Calculated volume per atom, formation energy, band gap on the k-point mesh and maximum atomic spin moment for crystals of space group P-42_1m that contain oxygen

For 8 crystals of space group P-42_1m that contain oxygen, we calculated the volume per atom, formation energy, band gap on the k-point mesh and maximum atomic spin moment with PBE+U, using VASP 6.6.1, and collect the results here. Gaps under 0.1 eV are given as zero.

```
crystal     volume per atom (Å³)  formation energy (eV/atom)  gap on the k-point mesh (eV)  max. spin moment of an atom (μB)
Eu2MnSi2O7                 14.75                       -3.18                          1.63                              6.73
Na2MnCr2O7                 15.49                       -1.91                          0.44                              4.51
Rb2V2FeO7                  19.21                       -2.31                          2.34                              3.71
Ca2FeSi2O7                 13.48                       -3.10                          2.77                              3.71
Cs2CoP2O7                  17.87                       -2.49                          3.21                              2.74
K2CoP2O7                   15.41                       -2.53                          3.33                              2.73
CoGe2Pb2O7                 15.87                       -1.82                          1.98                              2.70
Ca2Cr2BO7                  12.46                       -2.62                          0.73                              2.57
```

Of all entries, Rb2V2FeO7 has the largest volume per atom, at 19.21 Å³, and Ca2Cr2BO7 the smallest, at 12.46 Å³. Looking across the table, volume per atom and formation energy mostly move together, a larger volume per atom usually meaning a higher formation energy. Despite a volume per atom of 14.75 Å³, larger than the 12.46 Å³ of Ca2Cr2BO7, Eu2MnSi2O7 has a formation energy of -3.18 eV/atom, which is lower than the -2.62 eV/atom of Ca2Cr2BO7. The volume per atom of Na2MnCr2O7 is 15.49 Å³ and that of K2CoP2O7 is 15.41 Å³, nearly equal, but the formation energies differ clearly, -1.91 eV/atom versus -2.53 eV/atom.